The following table contains minimum direct gap, volume per atom and effective electron mass for 13 crystals that contain magnesium. The values were calculated with SIESTA at the PBE+D3 level. The mean atomic mass is not a result of the calculations but follows directly from the formula. Calculations of this kind do not show whether all of these crystals can be made. Some of them exist only on paper.

| crystal | minimum direct gap (eV) | volume per atom (Å³) | mean atomic mass (u) | electron mass (mₑ) |
|---|---|---|---|---|
| MgZnF4 (I4_1/amd) | 4.64 | 10.5 | 28 | 0.45 |
| Mg6TeSeS4 (R3) | 2.71 | 25.1 | 40 | 0.24 |
| LiMgP (half-Heusler) | 2.54 | 17.8 | 21 | 0.32 |
| Mg2SnO4 (Imma) | 2.30 | 12.1 | 33 | 0.29 |
| MgZnCd2S4 (P222_1) | 1.96 | 23.2 | 55 | 0.18 |
| MgHgI4 (P-4m2) | 1.96 | 41.5 | 122 | 0.35 |
| MgSnO3 (Pnma) | 1.68 | 11.5 | 38 | 0.26 |
| MgZn2PbTe4 (P-4m2) | 1.57 | 33.8 | 109 | 0.26 |
| MgZn2CdTe4 (P-4m2) | 1.41 | 31.0 | 97 | 0.11 |
| MgZnCd2Se4 (P222_1) | 1.31 | 26.7 | 79 | 0.11 |
| Mg2PI (R3m) | 1.17 | 30.1 | 52 | 0.19 |
| Mg4CBr4 (I4/mmm) | 1.03 | 19.9 | 48 | 0.14 |
| MgHgS2 (R3m) | 0.93 | 24.4 | 72 | 0.12 |

A mean effective electron mass of 0.13 mₑ is found for the 3 crystals that contain cadmium, compared with 0.26 mₑ for the remainder. Crystals with a larger minimum direct gap tend to have a larger effective electron mass as well. Against this trend, the effective electron mass of Mg6TeSeS4 (0.24 mₑ) is smaller than that of MgHgI4 (0.35 mₑ), even though the minimum direct gap of Mg6TeSeS4 (2.71 eV) is larger than that of MgHgI4 (1.96 eV).